A survey of maximum shift of a host atom, defect formation energy and outward shift of the neighbours in point defects in crystals that contain antimony

What follows is a table of 17 point defects in crystals that contain antimony, each given with its maximum shift of a host atom, defect formation energy and outward shift of the neighbours. None of these figures was measured: they come from calculations with SevenNet-0+D3(BJ), carried out in SevenNet.

```
crystal      crystal structure                                                       defect  max. shift of a host atom (Å)  defect formation energy (eV)  mean outward shift of neighbours (Å)
Bi2SbTe3                  P3m1            Sb-on-Bi antisite (site 4 of 4), cell of 36 atoms                            0.0                           0.1                                −0.037
Sb2TeSeS                   R3m                           Te-on-S antisite, cell of 35 atoms                            0.2                           0.4                                 0.169
BiSbTe3                     Cm            Bi-on-Te antisite (site 2 of 9), cell of 40 atoms                            0.0                           0.7                                 0.006
GaInSb2                   P3m1                          Sb-on-In antisite, cell of 36 atoms                            0.1                           0.7                                 0.073
BiSbS3                      Cm                   S vacancy (next to 2 Sb), cell of 29 atoms                            0.4                           0.8                                 0.103
Bi4Sb2Te5Se               P3m1            Te-on-Bi antisite (site 3 of 4), cell of 36 atoms                            0.1                           0.8                                 0.036
Ga6Sb5As                  P3m1            As-on-Ga antisite (site 1 of 6), cell of 36 atoms                            0.1                           0.9                                 0.061
Bi3SbTe4Se2                  –  Te vacancy (next to 1 Bi and 2 Sb), sheet, cell of 19 atoms                            0.2                           1.0                                 0.009
Sb2Te2Se                   R3m                                 Se vacancy, cell of 34 atoms                            0.1                           1.2                                 0.096
InSbTe2Se                  R3m                                 Sb vacancy, cell of 34 atoms                            0.2                           1.2                                −0.009
BiSbSe3                    R3m                  Se vacancy (next to 3 Sb), cell of 34 atoms                            0.2                           1.2                                 0.093
BiSbTe2Se                  R3m                   Te vacancy (site 2 of 4), cell of 29 atoms                            0.2                           1.3                                 0.080
Bi3SbTe5S                   Cm                   Bi vacancy (site 3 of 3), cell of 29 atoms                            0.3                           1.3                                 0.039
SbI3                     P-31m                                  I vacancy, cell of 23 atoms                            0.2                           1.4                                 0.211
AlIn2SbAs2                P3m1                  In vacancy (next to 4 As), cell of 23 atoms                            0.4                           1.9                                −0.362
SbSI                      Pnma                                 Sb vacancy, cell of 23 atoms                            0.2                           2.3                                 0.045
Al2SbAs                  P-4m2                                 As vacancy, cell of 31 atoms                            0.6                           2.7                                −0.543
```

Among these crystals, the I vacancy in SbI3 has the largest outward shift of the neighbours, at 0.211 Å, and the As vacancy in Al2SbAs the smallest, at −0.543 Å. In this table, the outward shift of the neighbours and the defect formation energy show no clear relation to each other. Separating out the 3 crystals that contain arsenic gives an average outward shift of the neighbours of −0.281 Å for this group and 0.065 Å for all others. Only neutral defects are treated, and the energies assume that atoms are exchanged with the pure elements.